For each of 9 crystals that contain scandium, we calculated the density of states near the Fermi level, density, band gap and volume per atom with r2SCAN+rVV10, using the unnamed code, and the results are collected in the table below.

```
crystal,structure,DOS within 0.2 eV of the Fermi level (states/eV per atom),density (g/cm³),band gap (eV),volume per atom (Å³)
Sc2AlC2,I4/mmm,0.5,3.4,0.0,13.688
ScTi2BiO6,R3,0.3,6.3,0.0,11.701
MgSc3O,Pm-3m,0.5,3.3,0.0,17.843
Sc2GaC2,I4/mmm,0.4,4.5,0.0,13.645
ScInGeS,P3m1,0.2,4.4,0.0,24.775
Sc3ZnO,Pm-3m,0.4,4.4,0.0,16.276
ScAl2GaP4,P4/mmm,0.2,3.6,0.0,16.926
Sc3InO,Pm-3m,0.6,5.1,0.0,17.270
ScAg,CsCl type,0.7,6.4,0.0,19.680
```

The volume per atom is largest for ScInGeS (24.775 Å³) and smallest for ScTi2BiO6 (11.701 Å³). We looked for a connection between density of states near the Fermi level and volume per atom in these data but found none that is clear.